Calculated maximum zone-centre phonon frequency without LO shift, density, elastic constant C12 and mean nearest-neighbour distance of crystals that contain yttrium

Calculations with PBE in CP2K provided the maximum zone-centre phonon frequency without LO shift, density, elastic constant C12 and mean nearest-neighbour distance of the 14 crystals that contain yttrium in the table. Measured volumes are generally slightly smaller than those from PBE, and measured densities slightly higher.

```
crystal      structure  max. phonon at Γ, no LO shift (cm⁻¹)  density (g/cm³)  C12 (GPa)  mean nearest-neighbour distance (Å)
YAlIn2N4          P3m1                                737.40              5.4      89.02                               2.0914
YNbGe2O8           I-4                                714.98              5.7     152.51                               1.8652
YAl2InN4         P-42m                                652.69              4.7     118.01                               2.0164
Y2ScAlN4         P-42m                                593.67              4.1     108.77                               2.0707
YB2             P6/mmm                                592.40              5.0      50.67                               2.1751
YInN2             R-3m                                527.79              6.9      97.69                               2.4099
YScN2           P4/mmm                                512.95              5.1      76.35                               2.3620
LuYO3             P3m1                                503.26              7.7     144.13                               2.2549
Y2Te2O           P-6m2                                295.97              5.3      51.17                               2.7380
YSe          rock salt                                201.32              5.8      22.64                               2.8845
CaY          CsCl type                                175.47              3.0      25.42                               3.6009
YPtSb     half-Heusler                                174.57              9.2      67.11                               2.8720
Y2GaAg          P4/mmm                                146.34              6.2      45.12                               3.1209
YRh          CsCl type                                135.88              7.9      87.11                               2.9749
```

A larger mean nearest-neighbour distance is mostly accompanied by a lower elastic constant C12 in this table. Although the mean nearest-neighbour distance of YRh (2.9749 Å) is larger than that of YB2 (2.1751 Å), the elastic constant C12 of YRh (87.11 GPa) is higher than that of YB2 (50.67 GPa). Likewise, the mean nearest-neighbour distance of LuYO3 (2.2549 Å) is larger than that of YAlIn2N4 (2.0914 Å), while the elastic constant C12 of LuYO3 (144.13 GPa) is higher than that of YAlIn2N4 (89.02 GPa). The 3 crystals that contain oxygen have a mean elastic constant C12 of 115.94 GPa, compared with 71.63 GPa for the others.